This entry lists 13 point defects in crystals that contain mercury together with their outward shift of the neighbours, density of states near the Fermi level, maximum shift of a host atom and defect formation energy, which I obtained from PBE calculations in VASP 6.6.1.

```
crystal,crystal structure,defect,mean outward shift of neighbours (Å),DOS within 0.4 eV of the Fermi level (states/eV per atom),max. shift of a host atom (Å),defect formation energy (eV)
Cr2HgS4,spinel,"Cr vacancy, cell of 27 atoms",0.14,0.31,0.21,3.8
Hg2PBr,R3m,"Br vacancy, cell of 27 atoms",0.42,0.17,0.53,2.1
Hg2AsI,R3m,"I vacancy, cell of 27 atoms",0.45,0.19,0.48,1.9
Ti3Hg,Pm-3n,"Hg-on-Ti antisite, cell of 32 atoms",0.04,1.19,0.16,1.6
Mg5Hg3,P6_3/mcm,"Hg vacancy, cell of 31 atoms",-0.05,0.34,0.16,1.1
Zr4CuHg,P4/mmm,"Cu-on-Hg antisite, cell of 24 atoms",-0.04,0.85,0.07,0.4
NaLiHg,P-6m2,"Li-on-Hg antisite, cell of 36 atoms",0.04,0.45,0.72,0.4
MgHg2,I4/mmm,"Hg vacancy, cell of 26 atoms",-0.09,0.35,0.59,0.3
LiHg,CsCl type,"Hg vacancy, cell of 31 atoms",-0.05,0.34,0.05,0.2
Hg,P6/mmm,"Hg vacancy (14-fold site), cell of 26 atoms",-0.03,0.18,0.15,0.1
MnHg,CsCl type,"Mn-on-Hg antisite, cell of 32 atoms",-0.08,0.69,0.14,0.0
HgPd,P4/mmm,"Pd-on-Hg antisite, cell of 32 atoms",-0.04,0.31,0.12,-0.4
LiHg3,P6_3/mmc,"Li-on-Hg antisite, cell of 24 atoms",-0.06,0.31,0.34,-0.8
```

As a rule, a higher defect formation energy goes with a larger outward shift of the neighbours in this table. An exception I find is the Hg vacancy in MgHg2, whose defect formation energy (0.3 eV) is higher than that of the Pd-on-Hg antisite in HgPd (-0.4 eV) while its outward shift of the neighbours (-0.09 Å) is smaller than that of the Pd-on-Hg antisite in HgPd (-0.04 Å). The I vacancy in Hg2AsI has the largest outward shift of the neighbours in the table, 0.45 Å, and the Hg vacancy in MgHg2 the smallest, -0.09 Å.

These are neutral defects. Any atoms added or removed are exchanged with the pure elements.